# Volume per atom and estimated Vickers hardness of crystals that contain indium

The table contains 13 crystals that contain indium together with their volume per atom and estimated Vickers hardness, which were calculated with PET-MAD-S 1.6 in UPET.

```
crystal           volume per atom (Å³)  estimated Vickers hardness (GPa)
Al2InSb3 (P3m1)                   31.2                               3.6
Ga2InSb3 (P3m1)                   30.9                               3.8
In4As3P (Pmm2)                    27.7                               3.8
In3As2P (P3m1)                    27.5                               3.9
In2AsP (P-4m2)                    27.0                               4.1
AlIn3As4 (P-43m)                  26.9                               4.3
GaIn3As4 (P-43m)                  27.0                               4.3
In6AsP5 (C222)                    26.2                               4.3
GaInAsP (P3m1)                    24.3                               5.1
Al2In2As3P (Pm)                   24.8                               5.2
AlInP2 (P-4m2)                    23.0                               5.6
Al3GaInP5 (R3m)                   21.5                               6.6
Al6In2As5N3 (Pm)                  18.3                               7.4
```

Al2InSb3 came out with the largest volume per atom, 31.2 Å³, and Al6In2As5N3 with the smallest volume per atom, 18.3 Å³. Crystals with a higher estimated Vickers hardness tended to have a smaller volume per atom. This did not hold for Al2In2As3P and GaInAsP. The estimated Vickers hardness of Al2In2As3P was higher, 5.2 GPa against 5.1 GPa, yet its volume per atom was larger, 24.8 Å³ against 24.3 Å³.